# Data on films that contain tantalum: surface energy and net spin moment per atom

Listed here are 10 films that contain tantalum with their surface energy and net spin moment per atom. All values were calculated with PBEsol in GPAW 26.7.0.

| crystal | crystal structure | film | surface energy (J/m²) | net moment per atom (μB) |
|---|---|---|---|---|
| TaVO4(100) | Cmmm | 6.6 Å | 0.9 | 0.3 |
| Ta2FeO6(100) | P4_2/mnm | 7.2 Å | 1.1 | 0.4 |
| HfTaCrN3(010) | Imm2 | 4.4 Å | 1.2 | 0.4 |
| TaFeO4(001) | P2_1/c | 7.6 Å | 1.2 | 0.6 |
| TaMnGe4(100) | C2/m | 4.1 Å | 1.3 | 0.5 |
| TaCrO4(110) | I4_1md | 9.3 Å | 1.3 | 0.5 |
| TiTaAl3Co(010) | Amm2 | 7.5 Å | 2.0 | 0.0 |
| TiTaCoRu(110) | P4mm | 4.3 Å | 2.3 | 0.0 |
| TaMn2Al(110) | Heusler | 6.3 Å | 2.7 | 0.8 |
| TaCrC2(10-10) | R-3m | 4.4 Å | 3.2 | 0.2 |

Between net spin moment per atom and surface energy, the table shows no evident trend.